### Table of densities of states near the Fermi level for crystals that contain molybdenum

Here are 13 crystals that contain molybdenum. The columns show densities of states near the Fermi level. These are calculated values. The method is PBEsol, and the program is Elk 10.4.9. A separate method was used for the structures. They were relaxed with r2SCAN first. One column is not computed: the mean atomic mass. It is taken from the formula.

| crystal | mean atomic mass (u) | DOS within 0.2 eV of the Fermi level (states/eV per atom) |
|---|---|---|
| Nb3Ru4Mo (Pmmm) | 97.4 | 1.129 |
| TiCu2Mo (P4mm) | 67.7 | 1.089 |
| TiMo3 (Cmmm) | 83.9 | 0.893 |
| CuMo (P4/mmm) | 79.7 | 0.696 |
| MoSiC2 (P-4m2) | 37.0 | 0.694 |
| ZrMoN2 (P4/mmm) | 53.8 | 0.658 |
| Ti3MoSi4 (Pmmm) | 44.0 | 0.624 |
| ZrMo2 (cubic Laves) | 94.4 | 0.558 |
| W3Mo2 (Fmmm) | 148.7 | 0.536 |
| Ta2ReMoP4 (Pmm2) | 96.0 | 0.504 |
| NbMoSi2Ge2 (F222) | 65.0 | 0.457 |
| Ta2W4Mo (R-3m) | 170.5 | 0.397 |
| MoB3 (R-3m) | 32.1 | 0.119 |

There is no clear trend between the mean atomic mass and the density of states near the Fermi level. High and low values are mixed. Among these crystals, Nb3Ru4Mo has the highest density of states near the Fermi level. MoB3 has the lowest one.

The mean density of states near the Fermi level is 0.869 states/eV per atom for the 3 crystals that contain titanium. It is 0.575 states/eV per atom for the remaining ones. Compare Nb3Ru4Mo with Ta2ReMoP4. The mean atomic mass is almost equal, 97.4 u against 96.0 u. The density of states near the Fermi level is not: 1.129 states/eV per atom against 0.504 states/eV per atom.